# Volume per atom, density and band gap of crystals of four elements

The table below holds 8 crystals of four elements. Its columns give the volume per atom, density and band gap. The values come from calculations with revPBE+U in VASP. Unlike the other columns, the mean atomic mass is not computed. It is taken from the formula.

| crystal | volume per atom (Å³) | density (g/cm³) | mean atomic mass (u) | band gap (eV) |
|---|---|---|---|---|
| Ti2InNi2P (R3m) | 15.54 | 6.39 | 59.8 | 0.000 |
| MgZnCd2O4 (P3m1) | 14.69 | 5.35 | 47.3 | 0.359 |
| Ti2AlNi2P (R3m) | 14.49 | 5.18 | 45.2 | 0.000 |
| Ti2GaNi2P (R3m) | 14.37 | 6.04 | 52.3 | 0.148 |
| Sr2TiSnO6 (P4/mmm) | 13.46 | 5.40 | 43.8 | 2.489 |
| MgMoPb2O6 (C2/m) | 13.31 | 7.87 | 63.1 | 1.728 |
| MgMoPb2O6 (I4/m) | 13.28 | 7.89 | 63.1 | 1.813 |
| MgMoPb2O6 (Fm-3m) | 13.27 | 7.89 | 63.1 | 2.020 |

In Ti2AlNi2P 5.18 g/cm³, Ti2GaNi2P 6.04 g/cm³, Ti2InNi2P 6.39 g/cm³, one element moves down its group. At each step the density increases. Crystals with a higher mean atomic mass mostly have a higher density as well. This is a tendency, not a strict rule. One exception is MgZnCd2O4 against Sr2TiSnO6. MgZnCd2O4 has the higher mean atomic mass (47.3 u against 43.8 u). Yet its density is lower: 5.35 g/cm³ against 5.40 g/cm³. Density is the mean atomic mass divided by the volume per atom. With mass in u and volume in Å³, multiply by 1.6605 to get g/cm³.